This table covers 6 films that contain aluminium. Their ionisation energy, band gap and electron affinity come from LAK calculations run in VASP. Before these calculations, all structures had been relaxed with HSE06.

| crystal | crystal structure | film | ionisation energy (eV) | band gap (eV) | electron affinity (eV) |
|---|---|---|---|---|---|
| SrAlGaS4(101) | P4/nbm | 9.2 Å | 6.3 | 3.1 | 3.2 |
| Al4GaAsP4(010) | Cm | 7.8 Å | 6.0 | 1.9 | 4.1 |
| AlCdAsSe(11-20) | R3m | 4.1 Å | 6.0 | 2.6 | 3.3 |
| ZnAlSbTe(11-20) | R3m | 4.3 Å | 5.4 | 2.1 | 3.3 |
| AlBN2(11-20) | R3m | 4.3 Å | 5.0 | 1.7 | 3.3 |
| Al2BAs3(010) | Imm2 | 17.1 Å | 4.9 | 1.0 | 3.9 |

Where the band gap is larger, the ionisation energy is usually higher too. The tendency fails for ZnAlSbTe(11-20) and Al4GaAsP4(010). Although ZnAlSbTe(11-20) has the larger band gap, 2.1 eV against 1.9 eV, its ionisation energy of 5.4 eV is lower than the 6.0 eV of Al4GaAsP4(010). The largest band gap in the table belongs to SrAlGaS4(101), at 3.1 eV, and the smallest to Al2BAs3(010), at 1.0 eV.